We look at 7 crystals of space group R3m. Their elastic constant C33 and Debye temperature were calculated with PET-OMat-S+D3(BJ). The code was UPET 0.3.1. Unlike the other columns, the mean atomic mass is not computed. The formula gives it.

<table>
<tr><th>crystal</th><th>C33 (GPa)</th><th>elastic Debye temperature (K)</th><th>mean atomic mass (u)</th></tr>
<tr><td>Al2AsP</td><td>156</td><td>443</td><td>40</td></tr>
<tr><td>Y2Sc2InN5</td><td>344</td><td>624</td><td>45</td></tr>
<tr><td>GaAlAs2</td><td>139</td><td>348</td><td>62</td></tr>
<tr><td>MgCdSe2</td><td>77</td><td>201</td><td>74</td></tr>
<tr><td>LiInTe2</td><td>36</td><td>146</td><td>94</td></tr>
<tr><td>MgZn2Cd2Te5</td><td>74</td><td>174</td><td>102</td></tr>
<tr><td>Cd2AsI</td><td>30</td><td>116</td><td>107</td></tr>
</table>

The highest Debye temperature in the table belongs to Y2Sc2InN5. The lowest belongs to Cd2AsI. The order by Debye temperature and the order by elastic constant C33 are identical here. Split the table in two. The 3 crystals that contain cadmium have a mean Debye temperature of 164 K. The rest have a mean of 390 K.